# Calculated minimum direct gaps for crystals of two elements

For this exercise we calculated the minimum direct gaps of 14 crystals of two elements with LDA, using SIESTA, and collected the results in the table. The crystal structures had been relaxed with PBEsol before these calculations. The mean atomic mass is included for comparison. It is taken from the formula and does not depend on the calculations.

```
crystal  structure  minimum direct gap (eV)  mean atomic mass (u)
SiO2        P3_121                     5.88                 20.03
HfO2        Pca2_1                     4.43                 70.16
ZrO2      P4_2/nmc                     4.03                 41.07
HfO2        rutile                     3.75                 70.16
AlH3          Pnnm                     2.95                  7.50
In5Cl9        R-3c                     2.52                 63.80
PtP2          Pa-3                     1.58                 85.68
InS           Pnnm                     1.46                 73.44
Nb2S5         Pmmn                     0.72                 49.44
ZrSe2       P2_1/c                     0.55                 83.06
Si5Sn         Imm2                     0.52                 43.19
Si9Ge        I-4m2                     0.43                 32.54
SiSn          Amm2                     0.27                 73.40
Si5Sn        I-4m2                     0.23                 43.19
```

For these crystals, the minimum direct gap and the mean atomic mass appear to vary independently of each other. The minimum direct gap is largest for SiO2, at 5.88 eV, and smallest for Si5Sn (I-4m2), at 0.23 eV.